### Crystals that contain ruthenium and their formation energy and mean nearest-neighbour distance

I ran 10 crystals that contain ruthenium through UPET at the PET-OMAD-S level. The table gives their formation energy and mean nearest-neighbour distance. The mean atomic mass isn't a calculated result. It follows from the formula.

| crystal | mean atomic mass (u) | formation energy (eV/atom) | mean nearest-neighbour distance (Å) |
|---|---|---|---|
| Sc2Ru2SiGe (Pmn2_1) | 65.46 | -0.85 | 2.5380 |
| AlRu3Si2 (P-3m1) | 64.39 | -0.76 | 2.5062 |
| TiAlRu2 (P4/mmm) | 69.25 | -0.74 | 2.6023 |
| AlRu4Ge3 (Im-3m) | 81.14 | -0.44 | 2.5843 |
| TiRuWC (P-6m2) | 86.20 | -0.38 | 2.2440 |
| Ta3Ru (Fm-3m) | 160.98 | -0.20 | 2.7705 |
| TaRu2 (cubic Laves) | 127.70 | -0.07 | 2.6638 |
| RuMo (WC type) | 98.51 | 0.06 | 2.7035 |
| RhRu3 (Cu3Au type) | 101.53 | 0.10 | 2.6644 |
| Ru2N (R-3m) | 72.05 | 0.45 | 2.1153 |

Mean atomic mass and mean nearest-neighbour distance tend to go together. Where the mean atomic mass is higher, the mean nearest-neighbour distance is usually larger too. TiAlRu2 and TiRuWC are a counterexample. With 86.20 u against 69.25 u, TiRuWC has the higher mean atomic mass. But its mean nearest-neighbour distance is smaller: 2.2440 Å, against 2.6023 Å for TiAlRu2. Likewise for TaRu2 and RuMo. For TaRu2 the mean atomic mass is 127.70 u, for RuMo it is 98.51 u. So TaRu2 has the higher mean atomic mass. But the mean nearest-neighbour distance of TaRu2 (2.6638 Å) is smaller than that of RuMo (2.7035 Å).